## The maximum atomic spin moment, volume per atom and degree of spin polarisation near the Fermi level of crystals of three elements

For 6 crystals of three elements, the table gives the maximum atomic spin moment, volume per atom and degree of spin polarisation near the Fermi level. The values come from calculations with PBEsol, carried out in GPAW 26.7.0.

| crystal | structure | max. spin moment of an atom (μB) | volume per atom (Å³) | degree of spin polarisation (%) |
|---|---|---|---|---|
| VRuO3 | R32 | 0.87 | 9.677 | 63.2 |
| MnBe2Co | Heusler | 2.55 | 9.126 | 27.5 |
| InCo2Ni | Cmmm | 1.22 | 12.676 | 75.0 |
| CuSnF6 | R-3 | 0.77 | 13.404 | 100.0 |
| Cs2CuF4 | I4/mmm | 0.71 | 18.455 | 96.9 |
| AlFe2W | Heusler | 0.51 | 12.245 | 86.8 |

- The volume per atom ranges from 9.126 Å³ for MnBe2Co to 18.455 Å³ for Cs2CuF4.
- The volume per atom broadly follows the degree of spin polarisation near the Fermi level.
- CuSnF6 and Cs2CuF4 form an exception. The degree of spin polarisation near the Fermi level of CuSnF6 (100.0 %) is higher than that of Cs2CuF4 (96.9 %). Even so, the volume per atom of CuSnF6 (13.404 Å³) is smaller than that of Cs2CuF4 (18.455 Å³).